## Point defects in crystals that contain indium and their calculated outward shift of the neighbours, maximum shift of a host atom and defect formation energy

For 14 point defects in crystals that contain indium, the outward shift of the neighbours, maximum shift of a host atom and defect formation energy listed in the table are results of calculations carried out with VASP 6.6.1 at the PBEsol level.

```
crystal,crystal structure,defect,mean outward shift of neighbours (Å),max. shift of a host atom (Å),defect formation energy (eV)
Al2In4Sb3P3,P3m1,"Sb vacancy (next to 3 Al and 1 In), cell of 35 atoms",-0.434,0.474,3.128
Ga4InSb5,R3m,"Ga-on-Sb antisite (site 5 of 5), cell of 30 atoms",-0.191,0.262,0.995
Al5InN6,P3m1,"Al-on-In antisite, cell of 48 atoms",-0.189,0.246,-3.755
GaIn2As3,P3m1,"Ga-on-In antisite (site 2 of 2), cell of 24 atoms",-0.127,0.144,-0.206
Ga4InN5,I-4,"N vacancy (next to 3 Ga and 1 In), cell of 29 atoms",-0.040,0.304,3.092
InPd5As,P4/mmm,"In vacancy, cell of 27 atoms",-0.031,0.050,3.576
LiInO2,I4_1/amd,"Li-on-In antisite, +1.2% biaxial strain in the (001) plane, cell of 32 atoms",-0.001,0.256,3.130
ScInPt,P-62m,"In-on-Sc antisite, cell of 27 atoms",0.001,0.066,1.653
InSbSe3,–,"Se vacancy (next to 4 In and 2 Sb), sheet, cell of 19 atoms",0.011,0.410,1.602
ZnAlInO4,Imma,"In vacancy, cell of 27 atoms",0.060,0.095,7.802
Al2Ga3InP6,R3,"Ga-on-P antisite (site 3 of 4), cell of 24 atoms",0.077,0.161,2.568
TaNbIn2N4,P-6m2,"In-on-Nb antisite, cell of 32 atoms",0.098,0.099,4.748
GaIn3O6,R3,"In vacancy (site 1 of 3), cell of 39 atoms",0.153,0.277,8.224
MgAlInO4,Imma,"Al vacancy, cell of 27 atoms",0.314,0.363,11.333
```

The Sb vacancy in Al2In4Sb3P3 has the smallest outward shift of the neighbours in the table, -0.434 Å, whereas that of the Al vacancy in MgAlInO4, 0.314 Å, is the largest. The data suggest that the defect formation energy is generally higher in crystals whose outward shift of the neighbours is larger. One pair that goes against it is the Se vacancy in InSbSe3 and the Sb vacancy in Al2In4Sb3P3. Although the Se vacancy in InSbSe3 has the larger outward shift of the neighbours, 0.011 Å compared with -0.434 Å, its defect formation energy of 1.602 eV is lower than the 3.128 eV of the Sb vacancy in Al2In4Sb3P3. Averaged over the 3 crystals that contain antimony, the outward shift of the neighbours is -0.205 Å, while the other crystals average 0.029 Å. All defects considered here are neutral, with energies given for atoms exchanged with the pure elements.